# Crystals of three elements: minimum optical phonon frequency, maximum zone-centre phonon frequency without LO shift, density and volume per atom

The following table contains calculated values: the minimum optical phonon frequency, maximum zone-centre phonon frequency without LO shift, density and volume per atom of 12 crystals of three elements, obtained with GFN1-xTB in tblite 0.8.0.

| crystal | min. optical phonon at Γ (cm⁻¹) | max. phonon at Γ, no LO shift (cm⁻¹) | density (g/cm³) | volume per atom (Å³) |
|---|---|---|---|---|
| GaAlP2 (R3m) | 83 | 371.14 | 3.00 | 21.9 |
| Al4BiP3 (Amm2) | -53 | 345.28 | 3.42 | 24.9 |
| Ga5InP6 (Cm) | 52 | 358.17 | 3.92 | 22.9 |
| Al2Ga3As5 (R3m) | 35 | 346.82 | 4.59 | 23.1 |
| Ga3AlAs4 (Amm2) | 43 | 317.13 | 4.75 | 23.4 |
| Cu2IBr (Pmc2_1) | 39 | 191.04 | 5.10 | 27.2 |
| Ti8CN7 (Cmmm) | 117 | 554.42 | 5.51 | 9.3 |
| Ag5I4F (I4/mmm) | -74 | 168.94 | 6.31 | 28.1 |
| Co3PtSi4 (R3) | 93 | 391.15 | 8.00 | 12.6 |
| W2SeS3 (Pmm2) | 23 | 443.67 | 8.61 | 17.5 |
| Hf2Ti5N7 (Immm) | 90 | 505.35 | 8.66 | 9.5 |
| InBi3Te3 (R3m) | 41 | 162.50 | 8.79 | 30.4 |

The minimum optical phonon frequency and the volume per atom tend to move in opposite directions: where the minimum optical phonon frequency is higher, the volume per atom is usually smaller. Not every pair follows this pattern. For Ga3AlAs4 the minimum optical phonon frequency is 43 cm⁻¹ and for W2SeS3 it is 23 cm⁻¹, so Ga3AlAs4 has the higher minimum optical phonon frequency, yet the volume per atom of Ga3AlAs4, 23.4 Å³, is larger than the 17.5 Å³ of W2SeS3.

Negative entries in the phonon table should be read as imaginary frequencies. A structure that shows one is not stable in the form given.